The table below lists maximum gap near the Fermi level and defect formation energy for 11 point defects in crystals that contain sulfur, all calculated with PBEsol in VASP.

```
crystal	crystal structure	defect	max. gap near the Fermi level (eV)	defect formation energy (eV)
CsLaS2	R-3m	Cs vacancy, +2% biaxial strain in the (0001) plane, cell of 27 atoms	2.560	3.5
NaYS2	R-3m	Na interstitial, cell of 29 atoms	2.195	1.4
Mg2SeS	Cm	Se vacancy (site 2 of 3), cell of 35 atoms	1.873	3.8
Zn3SeS2	C222_1	Se-on-S antisite (site 2 of 2), cell of 24 atoms	1.731	0.3
Zn2SeS	P3m1	S vacancy (site 2 of 3), cell of 35 atoms	1.340	3.6
W2MoS6	–	S vacancy (next to 3 W), sheet, cell of 26 atoms	1.313	3.0
Zn4TeSe2S	P-42m	Se-on-S antisite, cell of 32 atoms	1.028	0.2
Cd2SeS	P3m1	Se vacancy (site 2 of 2), cell of 31 atoms	1.019	2.7
Sb4Te3S3	–	S-on-Sb antisite (next to 2 S and 4 Te), sheet, cell of 20 atoms	0.984	1.1
ZnCd3SeS3	Ima2	S-on-Se antisite, cell of 32 atoms	0.956	-0.2
Zn4Te2SeS	P-42m	S-on-Se antisite, cell of 32 atoms	0.887	-0.1
```

Of all entries, the Cs vacancy in CsLaS2 has the largest maximum gap near the Fermi level, at 2.560 eV, and the S-on-Se antisite in Zn4Te2SeS the smallest, at 0.887 eV. The maximum gap near the Fermi level and the defect formation energy move in the same direction for most of these crystals, with a larger maximum gap near the Fermi level generally meaning a higher defect formation energy. The tendency does not hold for the Na interstitial in NaYS2 and the S vacancy in Zn2SeS. The maximum gap near the Fermi level is 2.195 eV for the Na interstitial in NaYS2 and 1.340 eV for the S vacancy in Zn2SeS, while the defect formation energy is 1.4 eV and 3.6 eV respectively, so the defect formation energy of the Na interstitial in NaYS2 is lower. The Se vacancy in Cd2SeS and the Se-on-S antisite in Zn3SeS2 form one more exception. Although the Se-on-S antisite in Zn3SeS2 has the larger maximum gap near the Fermi level (1.731 eV, compared with 1.019 eV for the Se vacancy in Cd2SeS), the defect formation energy of the Se-on-S antisite in Zn3SeS2 is lower, at 0.3 eV against 2.7 eV. Although the Se-on-S antisite in Zn4TeSe2S and the Se vacancy in Cd2SeS share nearly the same maximum gap near the Fermi level, 1.028 eV and 1.019 eV, their defect formation energies of 0.2 eV and 2.7 eV are clearly different. If we split the table, the 3 crystals that contain tellurium average 0.966 eV in maximum gap near the Fermi level, the remaining ones 1.623 eV.

A note on conventions: the defects are neutral, and atoms are exchanged with the pure elements.